## Overview of the calculated density and volume per atom of crystals that contain strontium

For 8 crystals that contain strontium, the density and volume per atom were calculated with PBEsol. The calculations were performed with the unnamed plane-wave code, and the results are collected in the table. The mean atomic mass is not a calculated quantity. It follows directly from the chemical formula.

```
crystal           density (g/cm³)  mean atomic mass (u)  volume per atom (Å³)
Ba3Sr (Fm-3m)                3.68                   125                  56.4
Sr2LiGe3 (Pnnm)              4.51                    67                  24.6
SrCuGe3 (Fmm2)               6.29                    74                  19.5
SrGaGeH (P3m1)               5.17                    58                  18.6
Sr2Ni2S5O (Amm2)             4.37                    47                  17.8
Sr2PdO3 (Immm)               6.19                    55                  14.7
SrTaZnO4 (I4mm)              6.83                    57                  13.8
SrB6 (Pm-3m)                 3.49                    22                  10.4
```

In general, a higher mean atomic mass is accompanied by a larger volume per atom. One deviation from the trend is found when SrTaZnO4 is compared with Sr2Ni2S5O: with a higher mean atomic mass (57 u against 47 u), SrTaZnO4 nevertheless has a volume per atom that is smaller (13.8 Å³ against 17.8 Å³). The volume per atom ranges from 10.4 Å³ for SrB6 to 56.4 Å³ for Ba3Sr.